**Table of density of states near the Fermi level and work function across films that contain tin**

For 11 films that contain tin we calculated the density of states near the Fermi level and work function with LDA, using SIESTA. The results are collected in the table below. The structures used here were first relaxed with PBEsol. The tabulated values were then calculated on those fixed structures.

| crystal | crystal structure | film | DOS within 0.2 eV of the Fermi level (states/eV per atom) | work function (eV) |
|---|---|---|---|---|
| SrSnP(100) | P4/nmm | 6.5 Å | 0.243 | 3.18 |
| Sn4S5(001) | I4/m | 5.5 Å | 0.409 | 4.84 |
| Cu3Sn(100) | Pmmn | 6.4 Å | 0.352 | 4.76 |
| AgAuPd2Sn2(10-10) | P-3m1 | 4.0 Å | 0.476 | 4.55 |
| TiCo2Sn(110) | Heusler | 6.4 Å | 0.718 | 4.29 |
| IrSn2(111) | fluorite | 3.7 Å | 0.407 | 4.42 |
| AuSn2(100) | Pbca | 6.9 Å | 0.460 | 4.26 |
| CuAuSn2(001) | Pnnm | 4.3 Å | 0.561 | 4.56 |
| Mg2ZnNiSn2(11-20) | R3m | 8.7 Å | 0.504 | 3.96 |
| LiMgSn(110) | half-Heusler | 4.5 Å | 0.777 | 3.11 |
| Fe3Sn(110) | Fm-3m | 8.4 Å | 0.965 | 4.60 |

No clear trend links work function to density of states near the Fermi level in this set of crystals.